So we have 7 crystals of space group Amm2. For each, the table shows the mean nearest-neighbour distance and effective hole mass, calculated with PW91. The code was SIESTA 5.4.2.

| crystal | mean nearest-neighbour distance (Å) | hole mass (mₑ) |
|---|---|---|
| Cs2Pb2Br3Cl3 | 3.053 | 0.28 |
| Cs2Sn2Br3Cl3 | 2.994 | 0.14 |
| La4Se3S2O2 | 2.598 | 1.28 |
| Mg3CdS4 | 2.483 | 0.80 |
| Ba2HfTiO6 | 2.142 | 1.26 |
| Ca2Ti2SO5 | 2.011 | 0.93 |
| TaNbV2O10 | 1.783 | 1.77 |

The mean nearest-neighbour distance runs from 1.783 Å for TaNbV2O10 up to 3.053 Å for Cs2Pb2Br3Cl3. Put the mean nearest-neighbour distance next to the effective hole mass. Mostly, when one goes up, the other goes down. Here's an exception. The mean nearest-neighbour distance of La4Se3S2O2, 2.598 Å, is larger than the 2.011 Å of Ca2Ti2SO5. Even so, the effective hole mass of La4Se3S2O2 is larger: 1.28 mₑ, where Ca2Ti2SO5 has 0.93 mₑ.